### The c-axis Drude plasma energy, product of resistivity and mean free path, formation energy and basal-plane phonon-limited resistivity at 300 K of crystals that contain tungsten

For 9 crystals that contain tungsten, the c-axis Drude plasma energy, product of resistivity and mean free path, formation energy and basal-plane phonon-limited resistivity at 300 K were calculated with PBEsol, using the unnamed code. The table collects the results.

```
crystal	c-axis Drude plasma energy (eV)	resistivity × mean free path (×10⁻¹⁶ Ω m²)	formation energy (eV/atom)	basal-plane phonon-limited resistivity at 300 K (μΩ cm)
TiWN (I4_1md)	3.104	12.86	-0.893	35
TaWMoP3 (P-6)	4.062	19.00	-0.772	21
TaW2CN2 (P-6m2)	4.720	12.26	-0.679	16
W2SiB (P-6m2)	5.501	10.09	-0.095	48
AlWMoC (P3m1)	2.756	11.24	-0.084	24
V3W (P4/mmm)	7.766	4.31	-0.041	15
W2Mo3 (I4/mmm)	7.967	6.84	-0.010	6
NiW (P4/mmm)	5.055	6.46	0.046	12
CuRuW2 (I4/mmm)	3.763	9.55	0.233	37
```

As a rule, though not without exceptions, a larger product of resistivity and mean free path goes with a lower formation energy in this table. CuRuW2 and V3W go against the tendency. With 9.55 ×10⁻¹⁶ Ω m² against 4.31 ×10⁻¹⁶ Ω m², the product of resistivity and mean free path of CuRuW2 is larger, while its formation energy, 0.233 eV/atom, is higher than that of V3W, -0.041 eV/atom. Of all entries, CuRuW2 shows the highest formation energy and TiWN the lowest formation energy.